For 8 point defects in crystals that contain titanium the table gives density of states near the Fermi level and maximum atomic spin moment. The numbers were calculated with PBE, run in GPAW.

| crystal | crystal structure | defect | DOS within 0.4 eV of the Fermi level (states/eV per atom) | max. spin moment of an atom (μB) |
|---|---|---|---|---|
| TiFe2 | P6_3/mmc | 8.33% Mn | 1.104 | 3.1 |
| TiCrO4 | Cmmm | Mn-doped, cell of 24 atoms | 0.258 | 2.7 |
| TiMnP2 | P-3m1 | 12.5% Se | 0.718 | 2.4 |
| Ti3Al2W3C4 | P-3m1 | 25% Fe | 0.414 | 1.9 |
| TiCrB | P-62m | 11.1% Cl | 0.717 | 1.1 |
| Ti3NiCu2S8 | R-3m | Cd-doped, cell of 28 atoms | 0.425 | 0.9 |
| TiCu4W | F-43m | 25% Ta | 1.083 | 0.6 |
| TiWCN | P3m1 | 25% Zr | 0.298 | 0.5 |

Plot maximum atomic spin moment against density of states near the Fermi level for this set and you get a scatter without an obvious trend.